The table below lists the maximum gap near the Fermi level and distance to the site's neighbours of 11 point defects in crystals that contain aluminium, all calculated with PBEsol in VASP 6.6.1.

| crystal | crystal structure | defect | max. gap near the Fermi level (eV) | mean distance to neighbours (Å) |
|---|---|---|---|---|
| Al4GaSb3P2 | R3m | Te-doped, cell of 30 atoms | 0.2 | 2.7685 |
| Al2GaIn2P5 | R3m | Sb-doped, cell of 30 atoms | 1.2 | 2.6069 |
| Al2TeSe | – | Cl-doped, sheet, cell of 36 atoms | 1.2 | 2.5917 |
| AlIn3As2P2 | Pmm2 | 16.7% Hg | 0.3 | 2.5701 |
| AlGaAsP | Pmm2 | In-doped, cell of 32 atoms | 1.1 | 2.5573 |
| Al5GaAs3P3 | P3m1 | 8.33% S | 0.7 | 2.4387 |
| Al2CdS4 | spinel | Si-doped, cell of 28 atoms | 1.4 | 2.4315 |
| MgAl2C2 | P-3m1 | Pb-doped, cell of 30 atoms | 1.0 | 2.3939 |
| AlH6ClO4 | C2/c | S-doped, cell of 48 atoms | 3.9 | 2.2089 |
| Al2Ga3N5 | I-4m2 | 10% Zn | 2.4 | 2.0098 |
| AlGa5N6 | P3m1 | O-doped, cell of 48 atoms | 1.8 | 2.0027 |

On the whole, the maximum gap near the Fermi level goes down as the distance to the site's neighbours goes up: where the distance to the site's neighbours is larger, the maximum gap near the Fermi level tends to be smaller. Sb-doped Al2GaIn2P5 and Al5GaAs3P3 with 8.33% S go against this. Although Sb-doped Al2GaIn2P5 has the larger distance to the site's neighbours of the two, 2.6069 Å against 2.4387 Å, its maximum gap near the Fermi level is larger, 1.2 eV against 0.7 eV. Te-doped Al4GaSb3P2 has the largest distance to the site's neighbours here, 2.7685 Å, while O-doped AlGa5N6 has the smallest distance to the site's neighbours, 2.0027 Å. The mean distance to the site's neighbours is 2.5883 Å for the 5 crystals that contain phosphorus and 2.2731 Å for those that do not.